The table below lists the change in volume per atom and distance to the site's neighbours of 15 point defects in crystals that contain indium. All values were calculated with PET-MAD-S 1.6 in UPET 0.3.1.

```
crystal     crystal structure                                                              defect  change in volume (%)  mean distance to neighbours (Å)
InAgO2               P6_3/mmc                                          Ge-doped, cell of 32 atoms                  -2.2                             1.96
AlIn5N6                  P3m1                                                              20% Sn                   0.4                             2.12
InCuSe2                 I-42d                                                              25% Si                  -3.5                             2.37
In3AsP2                  P3m1                                                            16.7% Zn                  -4.0                             2.47
AlIn2AsN2                  Pm                                                              25% Se                  15.4                             2.57
AlIn5P6                    Pm                                          As-doped, cell of 24 atoms                   0.9                             2.60
AlGa2InAs4                 Pm                                                              25% Se                   3.3                             2.63
InPd2Sb                P4/mmm                                                              25% Al                  -3.3                             2.66
GaIn3As4                  R3m                                          Sb-doped, cell of 32 atoms                   1.4                             2.71
In2SbP                  P-4m2                                                            12.5% Sn                   0.9                             2.72
AlGaInSb3                P3m1  Cd-doped, +1% biaxial strain in the (0001) plane, cell of 24 atoms                  -0.2                             2.78
Sr2InPd2                 C2/c                                                            8.33% Ag                   0.9                             2.83
In6Sb5As                 P3m1                                                              20% Sn                   0.2                             2.84
GaIn                CsCl type                                          Zn-doped, cell of 32 atoms                  -0.5                             3.01
La4InTe3               I4/mmm                                          Ga-doped, cell of 32 atoms                  -0.5                             3.16
```

Of all crystals in the table, Ga-doped La4InTe3 has the largest distance to the site's neighbours, at 3.16 Å. The smallest distance to the site's neighbours belongs to Ge-doped InAgO2, at 1.96 Å. Within this set, knowing the distance to the site's neighbours of a crystal says little about its change in volume per atom. With a distance to the site's neighbours of 2.57 Å, AlIn2AsN2 with 25% Se is close to As-doped AlIn5P6 at 2.60 Å. Its change in volume per atom of 15.4 %, however, lies well apart from the 0.9 % of As-doped AlIn5P6.